## Films that contain iron, work function and net spin moment per atom

Data: work function and net spin moment per atom of 10 films that contain iron, each value calculated in VASP 6.6.1 with PBE. The structures used here are those relaxed with PBEsol.

```
crystal	crystal structure	film	work function (eV)	net moment per atom (μB)
Nb5Mn3Fe2(010)	–	11 Å, Fe at the surface	4.21	0.37
AlFe2Co(110)	–	8 Å, Al at the surface	4.43	1.54
Fe2Co5(100)	C2/m	4.1 Å	4.46	2.03
Fe3Sn(0001)	P6_3/mmc	8.5 Å	4.52	1.69
FeTe2(010)	–	9 Å, Te at the surface	4.69	0.31
MnFe2Co(110)	P4/mmm	3.9 Å	4.75	2.52
FePt(110)	P4/mmm	3.8 Å	5.00	1.78
FeRu(111)	–	8 Å, Ru at the surface	5.03	0.62
Fe3Ni5Ru2(101)	–	10 Å, Ru at the surface	5.19	1.19
FeCo(111)	–	8 Å, Co at the surface	5.19	1.64
```

The work function does not follow the net spin moment per atom in any evident way in this table.